Change in volume per atom, distance to the site's neighbours and maximum gap near the Fermi level in aluminium-doped crystals that contain sulfur from calculations

The table below gives the change in volume per atom, distance to the site's neighbours and maximum gap near the Fermi level for 11 aluminium-doped crystals that contain sulfur. All numbers come from PBEsol calculations run in VASP.

```
crystal      crystal structure                      defect  change in volume (%)  mean distance to neighbours (Å)  max. gap near the Fermi level (eV)
Zn5SeS4                     Cm  Al-doped, cell of 30 atoms                   1.6                           2.2984                                 1.7
ZnIn2S4               I4_1/amd  Al-doped, cell of 28 atoms                   0.3                           2.3025                                 1.2
MgCd3Se2S2                Cmm2  Al-doped, cell of 32 atoms                   0.2                           2.3663                                 1.1
Zn3Cd3Se2S4               P3m1  Al-doped, cell of 36 atoms                  -0.1                           2.3713                                 0.9
MgCdS2                    P3m1  Al-doped, cell of 36 atoms                  -0.3                           2.2892                                 1.9
Cd4SeS3                   P3m1  Al-doped, cell of 32 atoms                  -0.4                           2.3194                                 0.5
Zn2Cd2SeS3                  Cm  Al-doped, cell of 32 atoms                  -0.4                           2.3043                                 1.2
SnPb3S4                   Cmmm  Al-doped, cell of 32 atoms                  -0.6                           2.5931                                 0.4
Pb2SeS                    R-3m  Al-doped, cell of 28 atoms                  -2.7                           2.5639                                 0.5
HfSnS4                    Imma  Al-doped, cell of 24 atoms                  -3.0                           2.4466                                 0.3
TiSn3S8                   R-3m  Al-doped, cell of 24 atoms                  -3.0                           2.4297                                 0.3
```

Crystals with a larger maximum gap near the Fermi level tend to have a smaller distance to the site's neighbours. This is a general trend and not a strict rule. One exception can be seen when Al-doped Pb2SeS is compared with Al-doped TiSn3S8. Al-doped Pb2SeS has the larger maximum gap near the Fermi level, 0.5 eV against 0.3 eV. But its distance to the site's neighbours is larger, 2.5639 Å against 2.4297 Å.